### Calculated band gaps of crystals that contain oxygen

For this exercise I calculated the band gaps of 16 crystals that contain oxygen with AM05, running Elk 10.4.9, and collected the results in the table below. All calculations start from structures relaxed with another method, PBEsol. I did not calculate the mean atomic mass. It comes directly from the chemical formula.

```
crystal           structure  band gap (eV)  mean atomic mass (u)
Zr3HfO8                C2/m            3.6                 48.35
Li2O                  Pn-3m            2.8                  9.96
ScTaO4                P-4m2            2.5                 48.32
Sr3SO2                P-3m1            2.2                 54.49
NaNbO3     cubic perovskite            1.6                 32.78
SnO2                  Fd-3m            1.6                 50.24
PbTiO3     cubic perovskite            1.6                 60.61
Ba2TiPbO6             Fm-3m            1.5                 62.57
Sc2SeO2              I4/mmm            1.1                 40.18
SnO2                 rutile            1.0                 50.24
GeSnO4                 Cmmm            1.0                 42.56
TiSnO3     cubic perovskite            1.0                 42.91
NiO                    R-3m            0.5                 37.35
ZrHfSO                 P3m1            0.0                 79.44
IrO2                 rutile            0.0                 74.74
CuO               rock salt            0.0                 39.77
```

The mean atomic mass and band gap columns show no clear relation to each other.